Here we have 10 single layers, and for each one the table lists the electron affinity and minimum direct gap, all calculated with PBEsol in GPAW with local orbitals.

\begin{tabular}{lrr}
\hline
crystal & electron affinity (eV) & minimum direct gap (eV) \\
\hline
W3MoO8 & 5.416 & 1.8 \\
WS2 & 3.751 & 2.0 \\
WTe2 & 3.403 & 1.2 \\
Ge2SeS & 3.481 & 1.1 \\
W3MoTe8 & 3.520 & 1.2 \\
SnBiSbSe4 & 4.796 & 0.8 \\
WSe2 & 3.375 & 1.7 \\
As2Se3 & 4.218 & 0.9 \\
Bi2Se3 & 4.298 & 1.2 \\
Sb2Se3 & 4.242 & 0.8 \\
\hline
\end{tabular}

On average, the 5 crystals that contain tungsten come to a minimum direct gap of 1.6 eV, while the remaining crystals average 1.0 eV. Knowing the minimum direct gap of one of these crystals wouldn't let us guess its electron affinity with any confidence.